Computed volume per atom and effective electron mass for crystals that contain nitrogen

The table below lists the calculated volume per atom and effective electron mass of 13 crystals that contain nitrogen. All values were obtained with r2SCAN in the unnamed code.

| crystal | volume per atom (Å³) | electron mass (mₑ) |
|---|---|---|
| Ga2InB3P3N3 (P31m) | 12.446 | 0.234 |
| YAl4N5 (C2/m) | 9.860 | 0.564 |
| Y2Sc3InN6 (Pm) | 14.853 | 0.505 |
| Al4As2PN (Cm) | 18.509 | 0.175 |
| Ca3Mg3N4 (C2) | 15.105 | 0.205 |
| AlIn7N8 (Cm) | 14.850 | 0.059 |
| Zn2GaNO2 (Cmc2_1) | 11.701 | 0.184 |
| YSc2Al2InN6 (P1) | 13.467 | 0.509 |
| ScInN2 (Imma) | 12.025 | 0.165 |
| YSc5In2N8 (R3m) | 12.088 | 0.493 |
| Al2GaInN4 (Cm) | 11.861 | 0.220 |
| HfCdN2 (P3m1) | 13.637 | 0.228 |
| YGa9In2N12 (P1) | 12.543 | 0.160 |

The data give no clear sign that the volume per atom depends on the effective electron mass in this set.